In VASP, we ran r2SCAN calculations on 13 oxygen vacancies. The table holds the resulting defect formation energy and gap between filled and empty levels.

```
crystal,crystal structure,defect,defect formation energy (eV),gap between filled and empty levels (eV)
ZrHfGe2O8,I-4,"O vacancy (site 2 of 2), cell of 23 atoms",4.39,3.13
K6Si2O7,P2_1/c,"O vacancy (site 4 of 4), cell of 29 atoms",6.18,2.57
Mg5ZnO6,Cmmm,"O vacancy (site 4 of 4), cell of 23 atoms",6.20,1.99
Mg2ZnO3,P-3m1,"O vacancy (next to 6 Mg), cell of 23 atoms",7.46,1.54
Ti2SiGeO8,Immm,"O vacancy (next to 1 Ge, 1 Si and 1 Ti), cell of 35 atoms",4.88,1.18
NaMgBO3,C2/c,"O vacancy (5-fold site), cell of 35 atoms",6.81,3.26
ZrHfTi2O8,Cm,"O vacancy (site 2 of 8), cell of 35 atoms",6.04,0.46
BaO,NiAs type,"O vacancy, cell of 35 atoms",0.66,0.43
K2CO3,C2/c,"O vacancy (site 2 of 2), cell of 35 atoms",4.82,3.26
Au2O,Pn-3m,"O vacancy, cell of 23 atoms",0.31,0.96
SiO2,P2_13,"O vacancy (site 2 of 2), cell of 23 atoms",1.09,6.17
HfTi3O8,C222,"O vacancy (site 2 of 3), cell of 35 atoms",5.46,0.10
ZrSn3O8,Immm,"O vacancy (site 1 of 3), cell of 23 atoms",4.90,0.80
```

Of all crystals in the table, the O vacancy in Mg2ZnO3 has the highest defect formation energy (7.46 eV), and the O vacancy in Au2O has the lowest defect formation energy (0.31 eV). The defect formation energy does not follow the gap between filled and empty levels in any clear way here. If you split the table into the 3 crystals that contain magnesium and the rest, the mean defect formation energy is 6.82 eV for the first group and 3.87 eV for the second.